### Point defects in crystals that contain oxygen: change in volume per atom, distance to the site's neighbours and gap between filled and empty levels

The data set covers 8 point defects in crystals that contain oxygen. For each of them it gives the change in volume per atom, distance to the site's neighbours and gap between filled and empty levels, calculated with PBEsol using VASP 6.6.1.

| crystal | crystal structure | defect | change in volume (%) | mean distance to neighbours (Å) | gap between filled and empty levels (eV) |
|---|---|---|---|---|---|
| HfTiO4 | I-4m2 | Nb-doped, −1.6% biaxial strain in the (001) plane, cell of 30 atoms | 1.034 | 1.99 | 0.000 |
| LiNbZnO4 | P4_322 | Ta-doped, cell of 28 atoms | 0.150 | 2.00 | 2.949 |
| TaNbO5 | Pmc2_1 | Hf-doped, cell of 28 atoms | 5.095 | 2.00 | 0.000 |
| Ba3ZrTi2O9 | Cmm2 | N-doped, cell of 30 atoms | 0.840 | 2.03 | 0.497 |
| AlInO3 | R32 | 4.17% N | 0.463 | 2.05 | 0.530 |
| AlBiO3 | R3c | Hg-doped, cell of 40 atoms | 4.676 | 2.32 | 0.118 |
| LiTaO3 | R3c | Ba-doped, cell of 40 atoms | 4.460 | 2.44 | 0.466 |
| Mg6ZnCdO8 | P4/mmm | As-doped, cell of 32 atoms | 15.827 | 2.75 | 0.000 |

A larger gap between filled and empty levels usually comes with a smaller change in volume per atom in this table, with some exceptions. One exception is Hg-doped AlBiO3: its gap between filled and empty levels is larger than that of Nb-doped HfTiO4 (0.118 eV against 0.000 eV), yet its change in volume per atom is larger, at 4.676 % against 1.034 %.